## Computed values of density, minimum direct gap, volume per atom and effective electron mass for crystals of four elements

CP2K calculations at the LDA level were carried out for 8 crystals of four elements, and the resulting density, minimum direct gap, volume per atom and effective electron mass are tabulated below.

```
crystal,density (g/cm³),minimum direct gap (eV),volume per atom (Å³),electron mass (mₑ)
AlGaB2N4 (Pmm2),3.863,2.85,9.4,0.4
Al4GaBN6 (Cm),3.936,4.18,9.6,0.4
Cs2Ga2Br3Cl3 (Fmm2),4.367,1.44,28.6,0.2
Sc2Al2GaN5 (R-3m),4.985,1.46,9.4,0.4
Al2In2BN5 (R3m),5.375,0.94,11.3,0.2
Sc6GaInN8 (C2/m),5.385,0.49,10.9,0.3
ZnCd2HgS4 (Pm),5.603,0.59,22.9,0.1
Sc2AlGa3N6 (P2/m),5.857,1.49,9.7,0.2
```

- A close match in the volume per atom is found between Al4GaBN6 and Sc2AlGa3N6 (9.6 Å³ and 9.7 Å³). Their effective electron masses, 0.4 mₑ and 0.2 mₑ, are clearly apart.
- Crystals with a larger volume per atom tend to have a smaller effective electron mass.
- Against this trend, the effective electron mass of Cs2Ga2Br3Cl3 (0.2 mₑ) is larger than that of ZnCd2HgS4 (0.1 mₑ), even though the volume per atom of Cs2Ga2Br3Cl3 (28.6 Å³) is larger than that of ZnCd2HgS4 (22.9 Å³).
- Averaged over the 5 crystals that contain aluminium, the volume per atom is 9.9 Å³. For the other crystals the average is 20.8 Å³.